The table below lists the defect formation energy and maximum shift of a host atom of 15 carbon vacancies, as calculated with PBEsol in VASP.

| crystal | crystal structure | defect | defect formation energy (eV) | max. shift of a host atom (Å) |
|---|---|---|---|---|
| Si4GeC | P3m1 | C vacancy, cell of 23 atoms | -1.16 | 1.319 |
| Si5C3 | P-43m | C vacancy, cell of 31 atoms | -0.69 | 0.411 |
| Ba2Li2CS | P-6m2 | C vacancy, cell of 23 atoms | -0.25 | 0.494 |
| SiSnC | P3m1 | C vacancy (next to 1 Si), cell of 23 atoms | 0.27 | 0.538 |
| Ta4NbC5 | R-3m | C vacancy (site 1 of 3), cell of 39 atoms | 0.50 | 0.050 |
| LaCo2C2 | I4/mmm | C vacancy, cell of 24 atoms | 0.71 | 0.057 |
| NbSi3C4 | R3m | C vacancy (site 2 of 4), cell of 31 atoms | 0.76 | 0.182 |
| Si3PbC4 | Pmm2 | C vacancy (next to 2 Si), cell of 31 atoms | 0.78 | 0.251 |
| WSiC2 | R3m | C vacancy (3-fold site), cell of 27 atoms | 1.17 | 0.486 |
| SiC3 | P-4m2 | C vacancy (next to 2 C and 2 Si), +1% biaxial strain in the (001) plane, cell of 31 atoms | 1.67 | 0.340 |
| Sc2BC2 | I4/mmm | C vacancy, cell of 24 atoms | 1.67 | 0.211 |
| TiSi4C5 | R3m | C vacancy (site 3 of 5), cell of 39 atoms | 2.17 | 0.215 |
| TiSiC2 | P3m1 | C vacancy (next to 3 Si and 1 Ti), cell of 35 atoms | 2.43 | 0.390 |
| SiPbC2 | P3m1 | C vacancy (site 4 of 6), cell of 35 atoms | 2.82 | 0.323 |
| CaCN2 | R-3m | C vacancy, −0.5% biaxial strain in the (0001) plane, cell of 31 atoms | 3.40 | 0.597 |

Within this table, the maximum shift of a host atom gives no clear indication of the defect formation energy. The highest defect formation energy in the table is found for the C vacancy in CaCN2 (3.40 eV), the lowest for the C vacancy in Si4GeC (-1.16 eV). The defects are neutral, and their energies refer to atoms exchanged with the pure elements.